**Computed transverse speed of sound and elastic constant C11 for a set of crystals that contain gallium**

The table holds transverse speed of sound and elastic constant C11 for 11 crystals that contain gallium. The values come from MACE-MPA-0 calculations run in MACE.

```
crystal     structure  transverse speed of sound (km/s)  C11 (GPa)
Al2Ga2Sb3P      P-4m2                              2.52      97.55
GaInSb2           R3m                              1.97      78.11
TaNbGa2O8       I-4m2                              3.33     411.54
NbGaCo2        P4/mmm                              2.80     252.72
Sc4GaN5          R-3m                              5.27     403.91
GaCu2BS4        I-42m                              2.89     116.32
Al2GaB3As6       P3m1                              2.82     117.40
V4GaNi4Si3      P-43m                              3.14     214.90
GaCo        CsCl type                              2.93     241.30
AlGaMo6          Pm-3                              3.40     459.04
AlGaBi2O6          R3                              2.41     240.00
```

Transverse speed of sound ranges from 1.97 km/s for GaInSb2 to 5.27 km/s for Sc4GaN5. Where the transverse speed of sound is higher, the elastic constant C11 is mostly higher too. Compare GaCu2BS4 with AlGaBi2O6: transverse speed of sound 2.89 km/s against 2.41 km/s, elastic constant C11 116.32 GPa against 240.00 GPa. The transverse speed of sound of GaCu2BS4 is higher, yet its elastic constant C11 is lower. V4GaNi4Si3 has a higher transverse speed of sound than NbGaCo2 (3.14 km/s against 2.80 km/s), yet a lower elastic constant C11 (214.90 GPa against 252.72 GPa). This pair is a further exception.